### Calculated volume per atom, formation energy and density for crystals that contain silicon

Using UPET and PET-OMat-S, the volume per atom, formation energy and density were calculated for 7 crystals that contain silicon, as listed in the table below.

```
crystal     structure  volume per atom (Å³)  formation energy (eV/atom)  density (g/cm³)
Si5GeC2          Cmm2                  15.3                       0.289            3.209
ScVSi4           F222                  14.5                      -0.352            3.962
MnFe4SiB2      I4/mcm                   9.7                      -0.379            6.992
RuSi2          P4/mmm                  14.5                      -0.409            5.987
NiPt3SiGe3         Pm                  15.7                      -0.463           11.748
TaSi2            Fddd                  14.7                      -0.469            8.915
ThSi2        I4_1/amd                  20.5                      -0.615            7.764
```

Crystals with a higher density mostly have a lower formation energy. It does not hold for NiPt3SiGe3 and ThSi2. Here the crystal with the higher density, NiPt3SiGe3 (11.748 g/cm³ against 7.764 g/cm³), is also the one whose formation energy is higher (-0.463 eV/atom against -0.615 eV/atom). The highest density belongs to NiPt3SiGe3, and the lowest to Si5GeC2.